The values in this table are volume per atom and density of states near the Fermi level for 9 crystals that contain chromium, calculated in GPAW 26.7.0 at the PBEsol level. The mean atomic mass column comes from the chemical formula alone, not from the calculations.

| crystal | structure | volume per atom (Å³) | mean atomic mass (u) | DOS within 0.2 eV of the Fermi level (states/eV per atom) |
|---|---|---|---|---|
| Cr3Ge2 | P-6m2 | 13.5 | 60 | 0.698 |
| TaCr2 | cubic Laves | 13.5 | 95 | 0.962 |
| V3Cr5 | P4/mmm | 11.8 | 52 | 0.610 |
| Cr6AlGa | Pm-3 | 11.8 | 51 | 0.659 |
| Cr3Ga | Pm-3n | 11.7 | 56 | 0.664 |
| HfCrN2 | P-3m1 | 10.3 | 65 | 0.344 |
| HfTiCrN3 | Imm2 | 9.9 | 53 | 0.355 |
| CrB4 | Immm | 7.3 | 19 | 0.101 |
| CrFeB8 | P2/m | 7.2 | 19 | 0.202 |

In most cases, a crystal whose density of states near the Fermi level is higher also has a volume per atom that is larger. An example that does not fit is Cr3Ga against V3Cr5: 0.664 states/eV per atom against 0.610 states/eV per atom in density of states near the Fermi level, but 11.7 Å³ against 11.8 Å³ in volume per atom, so the volume per atom of Cr3Ga is smaller.